Gap between filled and empty levels and defect formation energy for a set of point defects in crystals that contain oxygen

Calculations with PBEsol in VASP 6.6.1 were carried out for 10 point defects in crystals that contain oxygen, and the resulting gap between filled and empty levels and defect formation energy are collected in the table.

| crystal | crystal structure | defect | gap between filled and empty levels (eV) | defect formation energy (eV) |
|---|---|---|---|---|
| Li6BrClO2 | P4/mmm | Cl-on-Br antisite, cell of 40 atoms | 4.48 | -0.4 |
| BaSrTi2O6 | Pmm2 | O interstitial, cell of 31 atoms | 1.89 | 1.5 |
| Zr3HfO8 | I-42m | Zr vacancy (8-fold site), cell of 23 atoms | 0.00 | 16.9 |
| V2CoO6 | C2/m | Co-on-V antisite, cell of 27 atoms | 0.00 | 5.7 |
| Al3InO6 | R3 | Al vacancy (site 3 of 3), cell of 39 atoms | 0.00 | 12.0 |
| BaTiO3 | Pmm2 | Ti vacancy, +1.5% biaxial strain in the (100) plane, cell of 29 atoms | 0.00 | 14.5 |
| InCuO2 | P6_3/mmc | Cu interstitial, cell of 33 atoms | 0.00 | 2.0 |
| SrTiO3 | cubic perovskite | Ti vacancy, cell of 34 atoms | 0.00 | 15.4 |
| NaAuO2 | Cmcm | Au interstitial, cell of 33 atoms | 0.00 | 2.6 |
| TiO2 | P2_1/c | Ti vacancy, cell of 23 atoms | 0.00 | 14.9 |

The highest defect formation energy in the table is found for the Zr vacancy in Zr3HfO8 (16.9 eV), and the lowest defect formation energy for the Cl-on-Br antisite in Li6BrClO2 (-0.4 eV). A larger gap between filled and empty levels mostly goes together with a lower defect formation energy in this table.